Computed maximum atomic spin moment and mean nearest-neighbour distance for crystals that contain sulfur

For 7 crystals that contain sulfur, the maximum atomic spin moment and mean nearest-neighbour distance were calculated with PBEsol using VASP 6.6.1 and are given below.

| crystal | structure | max. spin moment of an atom (μB) | mean nearest-neighbour distance (Å) |
|---|---|---|---|
| Fe2SeS | C2/m | 1.74 | 2.3033 |
| MnHgSeS | R3m | 2.56 | 2.5655 |
| NdAuSO | P4/nmm | 2.85 | 2.4922 |
| V4FeS8 | F-43m | 3.06 | 2.2433 |
| La2TiMnS6 | Fm-3m | 2.69 | 2.4636 |
| Tl2Fe2Ni2Te3S | C2 | 1.98 | 2.5122 |
| Na5NiSO2 | P4/mmm | 0.78 | 2.1871 |

No clear link between the mean nearest-neighbour distance and the maximum atomic spin moment is apparent in these data.